## Computed shear modulus and elastic constant C44 for crystals of space group P4/mmm

Below: shear modulus and elastic constant C44 for 10 crystals of space group P4/mmm, as calculated with PET-MAD-S 1.6 in UPET.

| crystal | shear modulus (GPa) | C44 (GPa) |
|---|---|---|
| Hf2SeSCl4 | 31 | 22.0 |
| Ba3ZnP2S | 16 | 6.5 |
| Sn2SbI | 10 | 1.6 |
| CuSnPF | 35 | 18.8 |
| Sr6SiSN2 | 29 | 21.0 |
| Cs5ICl4 | 6 | 5.4 |
| PtRhMo6 | 59 | 105.5 |
| TaNbB2 | 146 | 113.1 |
| TiTaAl2 | 48 | 108.7 |
| HfWCN | 120 | 61.0 |

Of the crystals in the table, TaNbB2 had the highest elastic constant C44 (113.1 GPa) and Sn2SbI the lowest elastic constant C44 (1.6 GPa). A higher shear modulus tended to go with a higher elastic constant C44 in this table. HfWCN and TiTaAl2 were one exception. Although HfWCN had the higher shear modulus (120 GPa, against 48 GPa for TiTaAl2), its elastic constant C44 of 61.0 GPa was lower than the 108.7 GPa of TiTaAl2. The calculations left open whether each of these crystals can be made. Some were only ever described on paper.